## The volume per atom, elastic constant C44 and Poisson's ratio of crystals that contain nickel

The table covers 12 crystals that contain nickel. Its columns give the volume per atom, elastic constant C44 and Poisson's ratio, as calculated with PBEsol in VASP.

```
crystal      structure  volume per atom (Å³)  C44 (GPa)  Poisson's ratio
YNiSb     half-Heusler                20.546         52            0.245
ZnCdNiSn          P3m1                18.573         21            0.374
LuNi2Ge2        I4/mmm                15.215         53            0.344
Ni3Se2             R32                14.534         52            0.312
NiCu2         fluorite                13.074         13            0.474
NiPt            P4/mmm                12.826        137            0.317
Ni2Si           I4/mmm                12.090         78            0.378
CoNiPd            I4mm                11.901        132            0.304
Ni3AgC           Pm-3m                10.812         48            0.361
Co3Ni           P4/mmm                10.360        166            0.297
Fe3NiN           Pm-3m                10.229         61            0.293
Li2NiH4         I4/mmm                 7.987          7            0.296
```

The elastic constant C44 of Co3Ni is 166 GPa. This is the highest value in the table. The elastic constant C44 of Li2NiH4 is the lowest, at 7 GPa. The Poisson's ratio does not follow the elastic constant C44 in any clear way here. The elastic constant C44 of YNiSb and LuNi2Ge2 is nearly the same (52 GPa and 53 GPa). Their Poisson's ratio values, 0.245 and 0.344, are clearly apart.